# Comparing crystals that contain nitrogen by Fermi velocity and density of states near the Fermi level

For 8 crystals that contain nitrogen we calculated the Fermi velocity and density of states near the Fermi level with WC in ABINIT 10.8.3, and the results are in the table below. These calculations start from structures that had already been relaxed with r2SCAN. The mean atomic mass column is taken from the formula rather than from the calculations.

| crystal | mean Fermi velocity (×10⁵ m/s) | mean atomic mass (u) | DOS within 0.2 eV of the Fermi level (states/eV per atom) |
|---|---|---|---|
| HfNbCN (P4/mmm) | 7.8 | 74.4 | 0.361 |
| TiMoCN (P3m1) | 2.6 | 42.5 | 0.877 |
| HfMoCN (P3m1) | 3.2 | 75.1 | 0.686 |
| TiMoN2 (P4/mmm) | 5.4 | 43.0 | 0.606 |
| ZrMoN2 (P4/mmm) | 5.0 | 53.8 | 0.662 |
| TiNbCN (P4/mmm) | 7.1 | 41.7 | 0.386 |
| ZrNbCN (P4/mmm) | 7.6 | 52.5 | 0.373 |
| ZrMoCN (P3m1) | 2.9 | 53.3 | 0.751 |

The highest density of states near the Fermi level in the table belongs to TiMoCN (0.877 states/eV per atom), the lowest density of states near the Fermi level to HfNbCN (0.361 states/eV per atom). Ranking the crystals by Fermi velocity gives exactly the ranking by density of states near the Fermi level in reverse, with no crystal out of place. The density of states near the Fermi level decreases steadily as we step down the group: TiNbCN 0.386 states/eV per atom, ZrNbCN 0.373 states/eV per atom, HfNbCN 0.361 states/eV per atom. Crystals that contain niobium (3 of them) have a mean density of states near the Fermi level of 0.373 states/eV per atom, compared with 0.716 states/eV per atom for the others.